Notes on maximum gap near the Fermi level and maximum atomic spin moment in point defects in crystals that contain oxygen

Below are 10 point defects in crystals that contain oxygen with their maximum gap near the Fermi level and maximum atomic spin moment. All values were calculated in VASP at the B1WC level. All crystal structures had first been relaxed with r2SCAN.

```
crystal    crystal structure                      defect  max. gap near the Fermi level (eV)  max. spin moment of an atom (μB)
SnPb3O6                  R-3                    8.33% In                                1.38                              0.09
TiZnO3                   R3c  In-doped, cell of 40 atoms                                3.62                              0.14
SiO2                    Ibam  Ga-doped, cell of 54 atoms                                6.19                              0.17
LiTaO3                   R3c  Ni-doped, cell of 40 atoms                                2.00                              0.17
Sr2SnO4                 Cmce  In-doped, cell of 28 atoms                                3.44                              0.19
ZnAg2SiO4                 Pc  As-doped, cell of 32 atoms                                0.89                              0.20
LaAlO3                  R-3c                      25% Pb                                2.01                              0.29
MgO                rock salt  Ag-doped, cell of 32 atoms                                3.60                              0.42
BiVO4               I4_1/amd   W-doped, cell of 36 atoms                                2.92                              0.43
ZrSiO4              I4_1/amd   W-doped, cell of 48 atoms                                2.91                              1.54
```

The largest maximum atomic spin moment in the table is that of W-doped ZrSiO4 (1.54 μB), the smallest that of SnPb3O6 with 8.33% In (0.09 μB). Between the maximum gap near the Fermi level and the maximum atomic spin moment there is no clear connection in this set. W-doped BiVO4 and W-doped ZrSiO4 have nearly the same maximum gap near the Fermi level (2.92 eV and 2.91 eV) but clearly different maximum atomic spin moments (0.43 μB and 1.54 μB).